## Calculated values: formation energy and minimum direct gap of crystals of four elements

The table below lists formation energy and minimum direct gap for 13 crystals of four elements, calculated with rVV10 in Quantum ESPRESSO 7.5.

```json
[
  {"crystal": "ScGaBN3", "structure": "Amm2", "formation energy (eV/atom)": -0.580, "minimum direct gap (eV)": 1.324},
  {"crystal": "GeSnBi4Te8", "structure": "C2/m", "formation energy (eV/atom)": -0.213, "minimum direct gap (eV)": 0.398},
  {"crystal": "Sn4TeSeS2", "structure": "Pm", "formation energy (eV/atom)": -0.472, "minimum direct gap (eV)": 0.728},
  {"crystal": "Pb4TeSeS2", "structure": "Pm", "formation energy (eV/atom)": -0.555, "minimum direct gap (eV)": 0.433},
  {"crystal": "AlGaB2N4", "structure": "Pmm2", "formation energy (eV/atom)": -0.692, "minimum direct gap (eV)": 2.396},
  {"crystal": "GeSnBi4S8", "structure": "C2/m", "formation energy (eV/atom)": -0.475, "minimum direct gap (eV)": 0.577},
  {"crystal": "Ge4TeSeS2", "structure": "Pm", "formation energy (eV/atom)": -0.275, "minimum direct gap (eV)": 0.768},
  {"crystal": "Sc3GeSbSe7", "structure": "P3m1", "formation energy (eV/atom)": -1.103, "minimum direct gap (eV)": 0.902},
  {"crystal": "GePbI2Br2", "structure": "P2/m", "formation energy (eV/atom)": -0.930, "minimum direct gap (eV)": 1.761},
  {"crystal": "PtGeSe2S2", "structure": "P2/m", "formation energy (eV/atom)": -0.371, "minimum direct gap (eV)": 0.282},
  {"crystal": "GaInBN3", "structure": "Amm2", "formation energy (eV/atom)": -0.018, "minimum direct gap (eV)": 0.379},
  {"crystal": "ScPbPI2", "structure": "P-6m2", "formation energy (eV/atom)": -0.681, "minimum direct gap (eV)": 0.783},
  {"crystal": "GeBi2Sb2S7", "structure": "P3m1", "formation energy (eV/atom)": -0.419, "minimum direct gap (eV)": 0.489}
]
```

There is an inverse tendency between formation energy and minimum direct gap. Where the formation energy is higher, the minimum direct gap is mostly smaller. The tendency breaks for Ge4TeSeS2 and Pb4TeSeS2. Although the formation energy of Ge4TeSeS2 (−0.275 eV/atom) is higher than that of Pb4TeSeS2 (−0.555 eV/atom), the minimum direct gap of Ge4TeSeS2 (0.768 eV) is larger than that of Pb4TeSeS2 (0.433 eV). 3 of the crystals contain scandium. Their mean formation energy is −0.788 eV/atom, compared with −0.442 eV/atom for the rest. The formation energy of AlGaB2N4 (−0.692 eV/atom) is close to that of ScPbPI2 (−0.681 eV/atom). Their minimum direct gap values, 2.396 eV and 0.783 eV, are not.